Bulk modulus and transverse speed of sound computed for crystals of three elements

The table lists bulk modulus and transverse speed of sound for 14 crystals of three elements, calculated with PET-MAD-S 1.6 in UPET 0.3.1. The mean atomic mass is derived from the composition alone, not from the calculations.

| crystal | bulk modulus (GPa) | mean atomic mass (u) | transverse speed of sound (km/s) |
|---|---|---|---|
| Si2Ge3Sn3 (Cm) | 54 | 78.77 | 2.445 |
| Zr3HfO8 (C222) | 176 | 48.35 | 2.288 |
| HgPbSe2 (P4/mmm) | 52 | 141.43 | 1.651 |
| Hg4TeS3 (Cm) | 47 | 128.27 | 1.294 |
| Y3SeS2 (Immm) | 86 | 68.30 | 2.698 |
| CuAg5Sn6 (R-3) | 64 | 109.60 | 1.201 |
| Mg3GaC (Pm-3m) | 72 | 30.93 | 3.509 |
| YInN2 (R-3m) | 185 | 57.94 | 3.446 |
| Sc3GaN4 (R-3m) | 215 | 32.58 | 5.105 |
| PdSnS (Pca2_1) | 99 | 85.73 | 2.513 |
| YSc2F9 (Cmmm) | 89 | 29.15 | 3.652 |
| MoTeSe (Pmn2_1) | 95 | 100.84 | 2.997 |
| Si5Ge2C3 (Imm2) | 140 | 32.17 | 4.984 |
| MgGeN2 (R-3m) | 208 | 31.24 | 5.289 |

A higher bulk modulus tends to go with a higher transverse speed of sound in this set. Zr3HfO8 and Mg3GaC go against this: Zr3HfO8 has the higher bulk modulus (176 GPa against 72 GPa), yet its transverse speed of sound is lower, 2.288 km/s against 3.509 km/s. Sc3GaN4 has the highest bulk modulus in the table, 215 GPa, and Hg4TeS3 the lowest, 47 GPa.